**Formation energy, density and volume per atom of crystals of three elements**

Using r2SCAN in the unnamed plane-wave code, we calculated the formation energy, density and volume per atom of 19 crystals of three elements, and the results are listed below.

```
crystal               formation energy (eV/atom)  density (g/cm³)  volume per atom (Å³)
GaInN2 (R-3m)                             0.0089              8.0                 10.98
Y2NiO4 (I4/mmm)                          -2.9161              6.0                 11.87
NbInO4 (Cmmm)                            -2.4553              6.1                 12.36
Al3NiRu2 (P-3m1)                         -0.7801              7.4                 12.72
Y2Si2O7 (C2/m)                           -3.5129              4.0                 13.03
YIn3N4 (Cmmm)                            -0.4377              7.7                 13.12
PdPtSi2 (Pmn2_1)                         -0.6135             10.0                 14.92
HfVSi2 (Pmmm)                            -0.3062              7.9                 15.07
Ba2SnO4 (Pnma)                           -2.4596              5.7                 18.98
Zn2HgS3 (I2_12_12_1)                     -0.5702              6.1                 19.42
NbVSe4 (P2_1/c)                          -0.8073              6.0                 21.34
ThFePb (P-62m)                           -0.0176             11.7                 23.39
AuSnSb (P2_13)                           -0.0997              9.7                 24.92
La4SeS3 (Pm-3m)                          -2.3956              5.8                 26.29
LiAuTe (Fddd)                            -0.5829              6.9                 26.50
Hg6Se5S (P3m1)                           -0.2424              7.8                 28.98
La4Mg3Zn (Im-3m)                         -0.1560              4.8                 30.05
KMgBi (P4/nmm)                           -0.6256              4.5                 33.65
HgPb3Se4 (P-43m)                         -0.3593              6.3                 37.27
```

At the top end of the density range sits ThFePb with 11.7 g/cm³, and at the bottom end sits Y2Si2O7 with 4.0 g/cm³. On the whole, formation energy and density go together here: where the formation energy is higher, the density is usually higher too.

Exceptions exist. For La4Mg3Zn, the formation energy is -0.1560 eV/atom and the density 4.8 g/cm³, for Al3NiRu2 they are -0.7801 eV/atom and 7.4 g/cm³, so the formation energy of La4Mg3Zn is higher while its density is lower. Despite nearly matching formation energy (-0.6135 eV/atom for PdPtSi2, -0.6256 eV/atom for KMgBi), the two differ clearly in density, with 10.0 g/cm³ and 4.5 g/cm³.